The following table holds 9 crystals of space group P3m1 together with their mean nearest-neighbour distance and Fermi velocity, all calculated by me with LDA in SIESTA.

| crystal | mean nearest-neighbour distance (Å) | mean Fermi velocity (×10⁵ m/s) |
|---|---|---|
| ZrNbN | 2.1937 | 3.269 |
| GeTeSe | 2.6956 | 6.543 |
| HfMoSi | 2.5137 | 4.614 |
| AlBSbAs | 2.3118 | 5.235 |
| CuPd2Sb | 2.5985 | 5.417 |
| InCuPd2 | 2.6353 | 5.681 |
| HfWSi | 2.5299 | 3.866 |
| NbMoN | 2.1054 | 5.562 |
| CdGeSe | 2.7630 | 7.160 |

- In most cases, the crystal with the higher Fermi velocity also has the larger mean nearest-neighbour distance.
- The tendency does not hold for NbMoN and HfWSi: although the Fermi velocity of NbMoN (5.562 ×10⁵ m/s) is higher than that of HfWSi (3.866 ×10⁵ m/s), the mean nearest-neighbour distance of NbMoN (2.1054 Å) is smaller than that of HfWSi (2.5299 Å).
- Among these crystals, the mean nearest-neighbour distance of CdGeSe is largest, at 2.7630 Å, while that of NbMoN is smallest, at 2.1054 Å.